Computed maximum zone-centre phonon frequency without LO shift and formation energy across crystals of space group P3m1 that contain arsenic

For 11 crystals of space group P3m1 that contain arsenic, I calculated maximum zone-centre phonon frequency without LO shift and formation energy with PBEsol in GPAW, and the table collects them.

| crystal | max. phonon at Γ, no LO shift (cm⁻¹) | formation energy (eV/atom) |
|---|---|---|
| ZnPbAsP | 285.4 | 0.05 |
| In4Sb2AsP | 301.8 | -0.10 |
| In2SbAs | 205.1 | -0.11 |
| In3SbAsP | 303.3 | -0.13 |
| AlIn3SbAs3 | 299.9 | -0.17 |
| In2AsP | 304.2 | -0.21 |
| GaCuPtAs | 246.5 | -0.27 |
| Al3SbAsP | 424.7 | -0.32 |
| Cd2AsCl | 211.4 | -0.33 |
| Al3AsP2 | 435.9 | -0.52 |
| LaZnAgAs2 | 194.2 | -0.67 |

ZnPbAsP has the highest formation energy here (0.05 eV/atom), and LaZnAgAs2 the lowest (-0.67 eV/atom). Comparing formation energy with maximum zone-centre phonon frequency without LO shift across the table, I don't see a clear pattern. For the 5 entries that contain indium, the mean formation energy comes to -0.14 eV/atom. The remaining crystals average -0.34 eV/atom.